# Calculated electron affinity, band gap and ionisation energy of films that contain oxygen

Calculated values of electron affinity, band gap and ionisation energy are given below for 12 films that contain oxygen. All calculations were performed with BLYP in SIESTA. Structural relaxation had been carried out separately, with PBE, prior to these calculations.

| crystal | crystal structure | film | electron affinity (eV) | band gap (eV) | ionisation energy (eV) |
|---|---|---|---|---|---|
| YTaO4(010) | C2/c | 11.1 Å | 3.1 | 3.681 | 6.74 |
| TiGeO4(010) | Cmmm | 6.5 Å | 5.7 | 1.758 | 7.50 |
| SiO2(110) | C222_1 | 4.4 Å | 2.5 | 5.633 | 8.15 |
| Li2NbBiO6(11-20) | R-3 | 5.3 Å | 5.5 | 1.029 | 6.48 |
| YAlO3(11-20) | R-3c | 10.6 Å | 2.0 | 4.139 | 6.16 |
| MgV2O6(010) | C2/m | 6.9 Å | 4.4 | 2.828 | 7.26 |
| Li2ZrO3(010) | C2/c | 9.1 Å | 2.1 | 3.020 | 5.12 |
| LaAsO3(001) | P2_1/m | 6.1 Å | 1.5 | 3.156 | 4.69 |
| Lu2Si2O7(110) | C2/m | 5.3 Å | 2.5 | 3.472 | 5.97 |
| TiSiO4(100) | Cmmm | 6.3 Å | 4.4 | 3.074 | 7.50 |
| MgAlGaO4(11-20) | R3m | 4.8 Å | 3.4 | 2.720 | 6.16 |
| Al2O3(001) | C2/m | 16.5 Å | 3.5 | 2.855 | 6.37 |

SiO2(110) shows the largest band gap of the table and Li2NbBiO6(11-20) the smallest. Crystals with a larger electron affinity mostly have a smaller band gap. An exception is seen for SiO2(110) and LaAsO3(001): SiO2(110) has the larger electron affinity of the two (2.5 eV against 1.5 eV), yet its band gap is larger (5.633 eV against 3.156 eV).